## Computed formation energy, effective hole mass and minimum direct gap for crystals that contain gallium

Calculations with MS2 in VASP give the formation energy, effective hole mass and minimum direct gap of 8 crystals that contain gallium, collected in the table.

```
crystal,formation energy (eV/atom),hole mass (mₑ),minimum direct gap (eV)
Al3Ga2Sb4As (Imm2),-0.24,0.2,0.87
GaInP2 (P-4m2),-0.29,0.2,1.46
AlGaSbAs (R3m),-0.31,0.2,0.88
AlGaAsP (R3m),-0.51,0.3,1.70
Al3Ga2AsP4 (Imm2),-0.59,0.3,1.92
Y2GaInN4 (I-4m2),-0.83,0.9,1.90
ScAl2Ga2N5 (R3m),-1.11,0.7,2.67
Sc3AlGaN5 (Cm),-1.46,0.5,1.79
```

A larger effective hole mass mostly goes with a lower formation energy. The trend does not hold for Y2GaInN4 and Sc3AlGaN5. Although the effective hole mass of Y2GaInN4 is larger (0.9 mₑ versus 0.5 mₑ), its formation energy, -0.83 eV/atom, is higher than that of Sc3AlGaN5, -1.46 eV/atom. A mean formation energy of -1.13 eV/atom is found for the 3 crystals that contain nitrogen, against -0.39 eV/atom for all others. With -0.24 eV/atom, Al3Ga2Sb4As shows the highest formation energy. Sc3AlGaN5 shows the lowest, with -1.46 eV/atom.